**Minimum direct gap, volume per atom, effective hole mass and density computed for crystals that contain tungsten**

What follows is a table of minimum direct gap, volume per atom, effective hole mass and density for 7 crystals that contain tungsten, computed with PBE+D3(BJ) in GPAW.

| crystal | structure | minimum direct gap (eV) | volume per atom (Å³) | hole mass (mₑ) | density (g/cm³) |
|---|---|---|---|---|---|
| WMoTe2S2 | Cm | 1.214 | 20.378 | 0.87 | 8.14 |
| W3MoSe8 | Pmm2 | 1.048 | 19.774 | 0.86 | 8.95 |
| WMoSe4 | P-3m1 | 1.305 | 19.741 | 0.94 | 8.35 |
| WMo3Se8 | Pmm2 | 1.036 | 19.711 | 0.90 | 7.75 |
| W4SeS7 | Pm | 1.363 | 17.706 | 0.66 | 8.12 |
| W4SeS7 | P3m1 | 1.377 | 17.679 | 0.81 | 8.13 |
| WMo3S8 | Cm | 1.419 | 17.212 | 0.67 | 5.85 |

The volume per atom and the minimum direct gap mostly move in opposite directions here, with a larger volume per atom usually meaning a smaller minimum direct gap. An example that does not fit is WMoTe2S2, whose volume per atom of 20.378 Å³ is larger than the 19.711 Å³ of WMo3Se8, while its minimum direct gap, at 1.214 eV, is larger than the 1.036 eV of WMo3Se8. WMoSe4 and WMo3Se8 have nearly the same volume per atom (19.741 Å³ and 19.711 Å³), but their minimum direct gap differs clearly: 1.305 eV against 1.036 eV.